This table gives the bulk modulus, Debye temperature, elastic constant C13 and mean nearest-neighbour distance of 8 crystals of three elements as calculated with PBEsol+D3 in SIESTA 5.4.2.

```
crystal   structure  bulk modulus (GPa)  elastic Debye temperature (K)  C13 (GPa)  mean nearest-neighbour distance (Å)
AlAgS2        I-42d                  80                            263         72                               2.3157
MgBe2P2       P-3m1                 102                            690         44                               2.2709
CuAsN2        I-42d                 162                            458        133                               1.8976
SrCaS2       P4/mmm                  58                            390         18                               2.8933
Ca2AsBr        R-3m                  40                            288         27                               2.9176
MgZnSe2        P3m1                  63                            217         48                               2.4783
AlTlSe2      I4/mcm                  37                            198         21                               2.6188
Rb3BrCl2      P-3m1                  15                            154         12                               3.3099
```

Of all crystals in the table, CuAsN2 has the highest elastic constant C13, at 133 GPa, and Rb3BrCl2 the lowest, at 12 GPa. The mean nearest-neighbour distance and the elastic constant C13 move mostly in opposite directions: a larger mean nearest-neighbour distance usually goes with a lower elastic constant C13. The mean nearest-neighbour distance of AlAgS2 is larger than that of MgBe2P2, 2.3157 Å compared with 2.2709 Å, and still its elastic constant C13 is higher: 72 GPa for AlAgS2, 44 GPa for MgBe2P2.